## Calculated gap between filled and empty levels and defect formation energy for point defects in crystals that contain zirconium

The table below gives gap between filled and empty levels and defect formation energy for 12 point defects in crystals that contain zirconium, all calculated with PBEsol using GPAW 26.7.0.

| crystal | crystal structure | defect | gap between filled and empty levels (eV) | defect formation energy (eV) |
|---|---|---|---|---|
| BaZrO3 | cubic perovskite | H interstitial, cell of 36 atoms | 0.00 | 2.040 |
| Zr3Si3N8 | R3 | N vacancy (next to 1 Si), cell of 27 atoms | 0.31 | 3.223 |
| ZrO2 | C2/m | O vacancy (site 4 of 4), cell of 35 atoms | 1.61 | 6.418 |
| ZrPtSi | half-Heusler | Cu interstitial, cell of 25 atoms | 0.00 | 1.346 |
| ZrHf2Se3S3 | – | Se vacancy (next to 1 Hf and 2 Zr), sheet, cell of 26 atoms | 0.00 | 2.876 |
| ZrSeF2 | P4/mmm | Zr vacancy, cell of 31 atoms | 1.08 | 4.777 |
| Zr2HfTiO8 | P-42m | O vacancy (3-fold site), cell of 23 atoms | 0.27 | 5.866 |
| ZrSiC2 | R3m | C-on-Zr antisite, +3.6% biaxial strain in the (0001) plane, cell of 28 atoms | 0.22 | 4.497 |
| Zr3GeO8 | I-42m | O vacancy (4-fold site), cell of 23 atoms | 2.74 | 3.941 |
| ZrCdN2 | R-3m | Cd vacancy, cell of 27 atoms | 0.00 | 2.328 |
| ZrSe2 | Pca2_1 | Zr vacancy, cell of 23 atoms | 0.00 | 2.037 |
| ZrHf2TiO8 | I-42m | O vacancy (4-fold site), cell of 23 atoms | 0.48 | 5.614 |

I see a general tendency for a larger gap between filled and empty levels to go with a higher defect formation energy. One case against the trend: for the O vacancy in Zr3GeO8 the gap between filled and empty levels is 2.74 eV and the defect formation energy is 3.941 eV, for the O vacancy in Zr2HfTiO8 the gap between filled and empty levels is 0.27 eV and the defect formation energy is 5.866 eV. The larger gap between filled and empty levels here comes with the lower defect formation energy.

I also found the N vacancy in Zr3Si3N8 and the C-on-Zr antisite in ZrSiC2 going against it. With 0.31 eV against 0.22 eV, the N vacancy in Zr3Si3N8 has a larger gap between filled and empty levels than the C-on-Zr antisite in ZrSiC2, while its defect formation energy of 3.223 eV is lower than that of the C-on-Zr antisite in ZrSiC2, which is 4.497 eV. The 5 crystals that contain oxygen have a mean gap between filled and empty levels of 1.02 eV. The others average 0.23 eV.

The defects are neutral, and their energies are for atoms exchanged with the pure elements.